We calculated the Fermi velocity and volume per atom of 12 crystals of space group R3m with PBE+D3(BJ) in GPAW. The table reports the results.

```
crystal,mean Fermi velocity (×10⁵ m/s),volume per atom (Å³)
HfTeS,2.07,25.38
TaAsBr,2.09,21.58
HfTeSe,2.42,26.77
NbTe2,2.54,25.03
TaSe2,2.77,21.14
PtTeS,3.35,20.43
Pt2PBr,3.61,19.74
CdSnAs2,3.77,28.31
MgCuPBr,5.69,19.97
AlCuAsBr,5.96,20.89
MgCuPCl,6.15,18.84
Pt2TeS,6.55,19.48
```

The volume per atom ranges from 18.84 Å³ for MgCuPCl to 28.31 Å³ for CdSnAs2. Crystals with a larger volume per atom tend to have a lower Fermi velocity. CdSnAs2 and TaAsBr form an exception. The volume per atom of CdSnAs2 (28.31 Å³) is larger than that of TaAsBr (21.58 Å³). Even so, the Fermi velocity of CdSnAs2 (3.77 ×10⁵ m/s) is higher than that of TaAsBr (2.09 ×10⁵ m/s). A further exception appears when AlCuAsBr is compared with Pt2PBr. Here AlCuAsBr shows the larger volume per atom (20.89 Å³ against 19.74 Å³). Yet its Fermi velocity of 5.96 ×10⁵ m/s is higher than the 3.61 ×10⁵ m/s found for Pt2PBr. TaSe2 and AlCuAsBr match closely in volume per atom, at 21.14 Å³ and 20.89 Å³ respectively. Their Fermi velocities, 2.77 ×10⁵ m/s and 5.96 ×10⁵ m/s, do not.